Below are density, lattice parameter c and degree of spin polarisation near the Fermi level for 6 crystals of space group P4mm. All numbers come from PBE calculations run in CP2K 2026.2. These calculations say nothing about whether every crystal here can be made. Several may exist only on paper.

| crystal | density (g/cm³) | c (Å) | degree of spin polarisation (%) |
|---|---|---|---|
| Al2CoCu | 5.6 | 5.21 | 2.95 |
| Fe2Cu2SbAs | 7.8 | 6.24 | 7.11 |
| AlGaCoPd | 8.2 | 6.02 | 12.67 |
| CoRuSiGe | 8.2 | 5.31 | 7.57 |
| TiTaCoRu | 11.0 | 6.18 | 43.63 |
| AlCoCu2 | 7.3 | 5.58 | 10.96 |

In general, density and degree of spin polarisation near the Fermi level go up together here, with a few departures. Not every pair fits. Fe2Cu2SbAs has 7.8 g/cm³ for the density and AlCoCu2 has 7.3 g/cm³, but the degree of spin polarisation near the Fermi level of Fe2Cu2SbAs (7.11 %) is lower than that of AlCoCu2 (10.96 %).

Averaged over the 3 crystals that contain copper, the degree of spin polarisation near the Fermi level is 7.01 %, against 21.29 % for the rest. The degree of spin polarisation near the Fermi level ranges from 2.95 % for Al2CoCu to 43.63 % for TiTaCoRu.